We look at the density and lattice parameter a of 18 crystals with the cubic perovskite structure. The numbers are calculated, not measured. The method is PBE, and the program is VASP 6.6.1. The mean atomic mass follows from the formula, not from the calculations.

| crystal | density (g/cm³) | mean atomic mass (u) | a (Å) |
|---|---|---|---|
| ZrInS3 | 4.3 | 60.44 | 4.887 |
| TlSnCl3 | 4.1 | 85.89 | 5.575 |
| ScSbTe3 | 5.0 | 109.90 | 5.681 |
| NaTiPt3 | 10.0 | 131.22 | 4.771 |
| MgZnTe3 | 5.2 | 94.50 | 5.335 |
| NaTiBr3 | 3.5 | 62.11 | 5.301 |
| NaBeF3 | 3.3 | 17.80 | 3.561 |
| LaNbF3 | 5.8 | 57.76 | 4.346 |
| MgWSe3 | 6.6 | 89.01 | 4.812 |
| NaFeCl3 | 2.6 | 37.04 | 4.890 |
| NbSiB3 | 4.5 | 30.68 | 3.853 |
| TaCrS3 | 5.0 | 65.83 | 4.785 |
| NbAlF3 | 3.8 | 35.38 | 4.277 |
| TiBrF3 | 3.1 | 36.95 | 4.603 |
| DyMgSb3 | 4.8 | 110.42 | 5.753 |
| HfHCl3 | 4.0 | 57.17 | 4.922 |
| RuBrCl3 | 4.4 | 57.46 | 4.780 |
| SmBiH3 | 7.6 | 72.47 | 4.299 |

The range of the density runs from 2.6 g/cm³ for NaFeCl3 to 10.0 g/cm³ for NaTiPt3. The mean atomic mass and the density tend to go together. A higher mean atomic mass mostly comes with a higher density. One exception is NaTiBr3 against NbSiB3. NaTiBr3 has the higher mean atomic mass (62.11 u against 30.68 u). Yet its density is lower: 3.5 g/cm³ against 4.5 g/cm³. The less dense crystal here is NaTiBr3. This holds although its atoms are heavier. Its volume per atom is 29.78 Å³. For NbSiB3, the volume per atom is only 11.44 Å³. The extra room more than cancels the extra mass. Likewise, compare TlSnCl3 with LaNbF3. The mean atomic mass of TlSnCl3 is 85.89 u, and that of LaNbF3 is 57.76 u. The higher mean atomic mass belongs to TlSnCl3. The density of TlSnCl3 is nevertheless lower, with 4.1 g/cm³ against 5.8 g/cm³. TlSnCl3 is less dense than LaNbF3, even with heavier atoms. The explanation lies in how much room they take. In TlSnCl3, each atom occupies 34.66 Å³. In LaNbF3, each occupies 16.42 Å³. With density set by mass over volume per atom, this is the full reason.